This table covers 8 crystals of space group P2_1/m that contain oxygen. It shows band gap and volume per atom. These were computed with PBE+D3(BJ), using the unnamed code.

| crystal | band gap (eV) | volume per atom (Å³) |
|---|---|---|
| V2O5 | 1.5 | 11.6 |
| Ta2O5 | 3.0 | 12.6 |
| Nb2O5 | 2.7 | 12.9 |
| MgSnO2 | 1.7 | 15.8 |
| CdSnO2 | 0.5 | 17.1 |
| SnPbO2 | 0.5 | 18.9 |
| CdBiClO2 | 3.0 | 19.1 |
| CdBiBrO2 | 2.6 | 20.2 |

Volume per atom does not tell us much about band gap here. There is no clear pattern. Split the table in two. The 3 crystals that contain cadmium have a mean volume per atom of 18.8 Å³. The rest have a mean of 14.4 Å³. The volume per atom ranges from 11.6 Å³ for V2O5 to 20.2 Å³ for CdBiBrO2. With PBE+D3(BJ), calculated band gaps are usually too small compared with measurement.